Calculated band gaps of crystals that contain sulfur

The following entries cover 10 crystals that contain sulfur. Their band gaps are calculated values, obtained with LDA in GPAW. Before these calculations, the structures were relaxed with HSE06. The mean atomic mass requires no calculation beyond the formula itself.

```
crystal    structure  mean atomic mass (u)  band gap (eV)
CdPb5S6         C2/m                   112          0.708
PbS2           Fd-3m                    90          0.376
InAu2BS4         I-4                    81          0.000
CdSn5S6         C2/m                    75          0.149
MgCd5S6           Cm                    65          1.148
CdCu2SnS4        I-4                    61          0.000
ZrS2           Fd-3m                    52          0.365
ZnS        rock salt                    49          0.000
MnS         wurtzite                    43          0.000
MgS         P4_2/mnm                    28          3.050
```

Sorting the crystals by band gap leaves the mean atomic mass without any clear pattern.